### The outward shift of the neighbours, defect formation energy and maximum shift of a host atom of barium vacancies, as calculated

For 9 barium vacancies, I calculated the outward shift of the neighbours, defect formation energy and maximum shift of a host atom with r2SCAN in the unnamed code, and the results are in the table below.

```
crystal,crystal structure,defect,mean outward shift of neighbours (Å),defect formation energy (eV),max. shift of a host atom (Å)
Ba2GaSnP,P2_1/m,"Ba vacancy (3-fold site), cell of 29 atoms",0.085,4.58,0.14
Ba3Ti2TaO9,P-3m1,"Ba vacancy (site 1 of 2), cell of 29 atoms",0.026,4.20,0.22
Ba3P4,Fdd2,"Ba vacancy (site 2 of 2), cell of 27 atoms",0.028,1.71,0.25
Ba2TaAlO6,P4/mmm,"Ba vacancy, cell of 39 atoms",0.026,8.93,0.08
BaAl2B2O7,R32,"Ba vacancy, cell of 47 atoms",0.126,11.21,0.13
Ba3MgTaNbO9,P3m1,"Ba vacancy (site 3 of 3), cell of 29 atoms",0.026,9.80,0.11
Ba3ZrSn2O9,P-3m1,"Ba vacancy (site 2 of 2), cell of 44 atoms",0.103,9.82,0.12
BaMn2Sb2,I4/mmm,"Ba vacancy, cell of 24 atoms",0.025,3.95,0.15
Ba3In2SeO5,P4/mmm,"Ba vacancy (12-fold site), cell of 32 atoms",0.145,8.07,0.34
```

On the whole, the defect formation energy falls as the maximum shift of a host atom rises in this table. The Ba vacancy in BaAl2B2O7 and the Ba vacancy in Ba2TaAlO6 go the other way. The maximum shift of a host atom is 0.13 Å for the Ba vacancy in BaAl2B2O7 and 0.08 Å for the Ba vacancy in Ba2TaAlO6, so larger for the Ba vacancy in BaAl2B2O7, but the defect formation energy of the Ba vacancy in BaAl2B2O7 is higher, 11.21 eV against 8.93 eV.

The Ba vacancy in Ba3In2SeO5 and the Ba vacancy in BaMn2Sb2 are another exception: the Ba vacancy in Ba3In2SeO5 has the larger maximum shift of a host atom (0.34 Å against 0.15 Å), yet its defect formation energy is higher than that of the Ba vacancy in BaMn2Sb2 (8.07 eV against 3.95 eV). Looking at maximum shift of a host atom, the Ba vacancy in Ba3In2SeO5 comes out highest at 0.34 Å and the Ba vacancy in Ba2TaAlO6 lowest at 0.08 Å. For the defects, I assumed neutral charge, with energies given for exchange of atoms with the pure elements.